**Density of states near the Fermi level and maximum atomic spin moment computed for crystals that contain cobalt**

Below are calculated values of the density of states near the Fermi level and maximum atomic spin moment for 14 crystals that contain cobalt, obtained with PBEsol in GPAW 26.7.0.

```
crystal      structure  DOS within 0.2 eV of the Fermi level (states/eV per atom)  max. spin moment of an atom (μB)
Fe4Co5Ni          Cmmm                                                       0.98                              2.56
FeCo3            P-6m2                                                       1.12                              2.06
TiCo4Mo          F-43m                                                       1.74                              0.15
Fe3CoNiPt           Pm                                                       0.83                              2.67
Mn5Co4Ni        P4/mmm                                                       0.87                              3.05
MnFe4Co3        P4/mmm                                                       0.91                              2.72
Fe2CoNi           Pmma                                                       1.12                              2.46
MnFeCo2Ni4        Pmm2                                                       1.03                              2.88
Co5Pd2            C2/m                                                       1.03                              1.82
Fe5Co3Pd2       P4/mmm                                                       0.80                              2.97
Co5AuSn2          Amm2                                                       1.38                              1.41
Fe2Co5Cu3         P3m1                                                       0.94                              2.16
Co4WMo           F-43m                                                       1.67                              0.39
Fe2CoNi2Pd3       Amm2                                                       0.68                              2.95
```

As a rule, though not in every case, the crystals with a larger maximum atomic spin moment are those with a lower density of states near the Fermi level. MnFeCo2Ni4 and Fe2Co5Cu3 go against this tendency: with a maximum atomic spin moment of 2.88 μB, MnFeCo2Ni4 exceeds Fe2Co5Cu3 (2.16 μB) in this respect, yet its density of states near the Fermi level, 1.03 states/eV per atom, is higher than that of Fe2Co5Cu3, 0.94 states/eV per atom. Averaged over the 9 crystals that contain iron, the density of states near the Fermi level is 0.93 states/eV per atom, whereas the remaining crystals average 1.34 states/eV per atom.